This table gathers the outward shift of the neighbours, defect formation energy and maximum shift of a host atom of 8 boron vacancies in crystals that contain boron, all computed at the MACE-MPA-0 level with MACE 0.3.16.

| crystal | crystal structure | defect | mean outward shift of neighbours (Å) | defect formation energy (eV) | max. shift of a host atom (Å) |
|---|---|---|---|---|---|
| AlBN2 | R3m | B vacancy, cell of 27 atoms | 0.38 | 3.94 | 0.534 |
| LaPbB12 | P4/mmm | B vacancy (site 2 of 3), cell of 27 atoms | 0.04 | 2.59 | 0.102 |
| NdB6 | Pm-3m | B vacancy, cell of 27 atoms | -0.01 | 2.49 | 0.029 |
| BP | I-4m2 | B vacancy, +1.5% biaxial strain in the (001) plane, cell of 31 atoms | -0.10 | 2.36 | 0.109 |
| TiB | Pnma | B vacancy, cell of 31 atoms | 0.14 | 1.23 | 0.145 |
| FeCoB2 | Pmn2_1 | B vacancy (site 2 of 2), cell of 31 atoms | -0.05 | 1.12 | 0.052 |
| B2PN | P3m1 | B vacancy (3-fold site), cell of 35 atoms | 0.37 | 0.65 | 0.371 |
| TaMo2B6 | P6/mmm | B vacancy (site 2 of 2), cell of 35 atoms | 0.00 | -0.19 | 0.186 |

Among these crystals, the B vacancy in AlBN2 has the largest maximum shift of a host atom, at 0.534 Å, and the B vacancy in NdB6 the smallest, at 0.029 Å. Crystals with a larger maximum shift of a host atom tend, on the whole, to have a larger outward shift of the neighbours as well. The tendency does not hold everywhere. For the B vacancy in BP, the maximum shift of a host atom is 0.109 Å, above the 0.029 Å of the B vacancy in NdB6, but the outward shift of the neighbours of the B vacancy in BP, -0.10 Å, is smaller than that of the B vacancy in NdB6, -0.01 Å.